### Crystals that contain hafnium: formation energy, mean nearest-neighbour distance and maximum zone-centre phonon frequency without LO shift

Using PET-OMat-S as implemented in UPET 0.3.1, the formation energy, mean nearest-neighbour distance and maximum zone-centre phonon frequency without LO shift were computed for 16 crystals that contain hafnium. The table summarizes these values.

| crystal | structure | formation energy (eV/atom) | mean nearest-neighbour distance (Å) | max. phonon at Γ, no LO shift (cm⁻¹) |
|---|---|---|---|---|
| Zr7HfN8 | P2/m | -1.82 | 2.2811 | 498.1 |
| Hf5CN4 | R-3m | -1.67 | 2.2669 | 605.4 |
| HfTi3CN3 | R3m | -1.56 | 2.1629 | 655.5 |
| ZrHfTaN3 | P2_1/m | -1.53 | 2.2252 | 537.4 |
| HfTi5C3N3 | Pm | -1.36 | 2.1442 | 702.4 |
| ZrHf2C2N | P3m1 | -1.32 | 2.2962 | 630.2 |
| HfTiMoN3 | Imm2 | -1.29 | 2.1468 | 618.8 |
| Hf3CoNi2P3 | Amm2 | -1.01 | 2.4167 | 377.3 |
| Hf2MoSiN4 | P4mm | -0.91 | 2.0986 | 720.4 |
| ZrHfAs4 | Pmn2_1 | -0.78 | 2.7332 | 258.3 |
| Zr2HfAl3Ni3 | Amm2 | -0.65 | 2.5737 | 327.6 |
| HfV3C4 | C2/m | -0.53 | 2.0784 | 720.7 |
| HfTi2VSi4 | Pmmm | -0.42 | 2.5838 | 394.1 |
| Hf5Ta3Si8 | Pmm2 | -0.36 | 2.6591 | 358.2 |
| HfVMo2 | P2/m | 0.04 | 2.6564 | 257.0 |
| HfVSi | half-Heusler | 0.38 | 2.6467 | 252.8 |

Of all the entries, HfVSi shows the lowest maximum zone-centre phonon frequency without LO shift and HfV3C4 the highest, with values of 252.8 cm⁻¹ and 720.7 cm⁻¹ respectively. A higher maximum zone-centre phonon frequency without LO shift usually goes together with a smaller mean nearest-neighbour distance in this table. A case that does not fit is that of ZrHf2C2N and ZrHfTaN3. The maximum zone-centre phonon frequency without LO shift is 630.2 cm⁻¹ for ZrHf2C2N and 537.4 cm⁻¹ for ZrHfTaN3, and the mean nearest-neighbour distance is 2.2962 Å and 2.2252 Å, so the crystal with the higher maximum zone-centre phonon frequency without LO shift here has the larger mean nearest-neighbour distance. Averaged over the 8 crystals that contain nitrogen, the maximum zone-centre phonon frequency without LO shift is 621.0 cm⁻¹. For the remaining crystals the mean is 368.2 cm⁻¹.